### Minimum direct gaps of crystals of space group R-3m

Calculations with G0W0@PBE in VASP were performed for 9 crystals of space group R-3m, and the resulting minimum direct gaps are collected in the table below. The geometries were taken from an earlier relaxation with PBE. The mean atomic mass is included for reference. It is obtained from the formula, not from the calculations.

| crystal | mean atomic mass (u) | minimum direct gap (eV) |
|---|---|---|
| KYF4 | 34 | 10.45 |
| K2BrCl | 48 | 7.20 |
| CsNaCl2 | 57 | 7.17 |
| CaMgS2 | 32 | 4.92 |
| SrMgS2 | 44 | 4.33 |
| BaMgS2 | 56 | 3.75 |
| Sr2TeO | 80 | 2.07 |
| LiBiO2 | 62 | 2.00 |
| KBiTe2 | 126 | 1.80 |

As a rule, the crystals with the higher mean atomic mass are those with the smaller minimum direct gap. This does not hold for K2BrCl and CaMgS2. The mean atomic mass of K2BrCl is higher (48 u against 32 u), but its minimum direct gap is larger (7.20 eV against 4.92 eV).

A further exception is given by CsNaCl2 and SrMgS2. The higher mean atomic mass is found for CsNaCl2 (57 u against 44 u), yet its minimum direct gap (7.17 eV) is larger than that of SrMgS2 (4.33 eV). The smallest minimum direct gap is obtained for KBiTe2, with 1.80 eV, and the largest for KYF4, with 10.45 eV. Along CaMgS2 4.92 eV, SrMgS2 4.33 eV, BaMgS2 3.75 eV, where only one element moves down its group, each step is accompanied by a fall in the minimum direct gap.